### Computed effective electron mass, minimum direct gap, mean nearest-neighbour distance and density for crystals that contain silver

For 10 crystals that contain silver I have computed the effective electron mass, minimum direct gap, mean nearest-neighbour distance and density with TPSS, using VASP 6.6.1. The results are collected in the table below.

| crystal | structure | electron mass (mₑ) | minimum direct gap (eV) | mean nearest-neighbour distance (Å) | density (g/cm³) |
|---|---|---|---|---|---|
| Rb2AgBiCl6 | Fm-3m | 0.4 | 2.9 | 2.9362 | 3.638 |
| CsRbAgBiCl6 | F-43m | 0.4 | 2.9 | 2.9475 | 3.848 |
| CsRbAgSbCl6 | F-43m | 0.4 | 2.5 | 2.9002 | 3.507 |
| Rb2AgSbCl6 | Fm-3m | 0.4 | 2.5 | 2.8930 | 3.288 |
| CsRbAgAsCl6 | F-43m | 0.4 | 2.4 | 2.7817 | 3.538 |
| Mg2AlAgSe4 | I-42m | 0.2 | 2.0 | 2.4872 | 4.002 |
| RbAgO | I4/mmm | 0.5 | 1.7 | 2.3360 | 4.576 |
| CsAgO | I4/mmm | 0.5 | 1.6 | 2.3841 | 5.080 |
| AgAu3O2 | R-3m | 0.8 | 1.1 | 2.0925 | 11.313 |
| Ag2GePbTe4 | Ama2 | 0.4 | 0.5 | 2.7351 | 6.683 |

No crystal in the table exceeds CsRbAgBiCl6 in mean nearest-neighbour distance (2.9475 Å), and none falls below AgAu3O2 (2.0925 Å). On the whole, crystals with a larger mean nearest-neighbour distance also have a larger minimum direct gap, although the rule is not without exceptions.

Consider Ag2GePbTe4 and RbAgO. The mean nearest-neighbour distance is 2.7351 Å for Ag2GePbTe4 and 2.3360 Å for RbAgO, so Ag2GePbTe4 has the larger mean nearest-neighbour distance. Its minimum direct gap, however, is smaller: 0.5 eV, as against 1.7 eV. Going down the group in the series CsRbAgAsCl6 2.7817 Å, CsRbAgSbCl6 2.9002 Å, CsRbAgBiCl6 2.9475 Å, I find that the mean nearest-neighbour distance increases at every step.